**Calculated mean nearest-neighbour distance and work function of films with (110) faces**

For this numerical experiment the mean nearest-neighbour distance and work function of 9 films with (110) faces were calculated with r2SCAN, using VASP 6.6.1, and the results are collected in the following table.

| crystal | crystal structure | film | mean nearest-neighbour distance (Å) | work function (eV) |
|---|---|---|---|---|
| ThS(110) | rock salt | 8.0 Å | 2.822 | 3.1 |
| LiSc2Pt(110) | Heusler | 6.9 Å | 2.797 | 3.5 |
| TiRhAs(110) | half-Heusler | 6.2 Å | 2.469 | 4.1 |
| SnSe(110) | rock salt | 10.5 Å | 2.876 | 4.1 |
| LiCdPtSn(110) | F-43m | 6.9 Å | 2.789 | 4.2 |
| LiGa2Ir(110) | Heusler | 8.5 Å | 2.552 | 4.3 |
| TiNbCu2(110) | P4mm | 6.6 Å | 2.544 | 4.4 |
| AlNiCu(110) | I4mm | 6.2 Å | 2.417 | 4.8 |
| HfTaB2(110) | P4/mmm | 7.0 Å | 2.311 | 5.1 |

Of all the crystals listed, HfTaB2(110) shows the largest work function (5.1 eV) and ThS(110) the smallest (3.1 eV). A general tendency emerges from the data, in that a smaller mean nearest-neighbour distance is usually found in crystals with a larger work function. Not all crystals follow the trend, as LiGa2Ir(110) and TiRhAs(110) show. The work function is larger for LiGa2Ir(110) (4.3 eV versus 4.1 eV), but the mean nearest-neighbour distance of LiGa2Ir(110), 2.552 Å, is larger than that of TiRhAs(110), 2.469 Å.